# Results for density, formation energy and volume per atom of crystals that contain carbon

The table below lists the density, formation energy and volume per atom of 10 crystals that contain carbon. All values were calculated with LDA using GPAW 26.7.0.

| crystal | density (g/cm³) | formation energy (eV/atom) | volume per atom (Å³) |
|---|---|---|---|
| Ge2Pb3C (P3m1) | 8.279 | 0.80 | 26.04 |
| Ge3C2 (Cm) | 5.978 | 0.60 | 13.44 |
| Ge6SnC (P3m1) | 5.639 | 0.42 | 20.85 |
| Ge8Pb3C (Pm) | 7.095 | 0.36 | 23.69 |
| Si2Ge3Sn2C (Cmm2) | 5.236 | 0.26 | 20.75 |
| Si7Ge8C (Cm) | 4.212 | 0.13 | 19.46 |
| NaC12 (P6/mmm) | 2.329 | 0.00 | 9.16 |
| TiC (zinc blende) | 3.963 | -0.12 | 12.55 |
| Hf2CS2 (I4/mmm) | 7.452 | -0.89 | 19.30 |
| ZrHfC2 (P4/mmm) | 9.991 | -0.99 | 12.21 |

The largest volume per atom in the table is found for Ge2Pb3C (26.04 Å³), and the smallest volume per atom for NaC12 (9.16 Å³). Crystals with a higher formation energy tend to have a larger volume per atom as well. The tendency does not hold for Ge3C2 and Si2Ge3Sn2C. Here Ge3C2 has the higher formation energy (0.60 eV/atom, against 0.26 eV/atom for Si2Ge3Sn2C), but its volume per atom, 13.44 Å³, is smaller than the 20.75 Å³ found for Si2Ge3Sn2C. A further exception is provided by NaC12 and Hf2CS2. The higher formation energy is found for NaC12 (0.00 eV/atom against -0.89 eV/atom), yet its volume per atom of 9.16 Å³ is smaller than the 19.30 Å³ obtained for Hf2CS2. Of the crystals listed, 6 contain germanium. Their mean volume per atom is 20.71 Å³, against 13.30 Å³ for the others.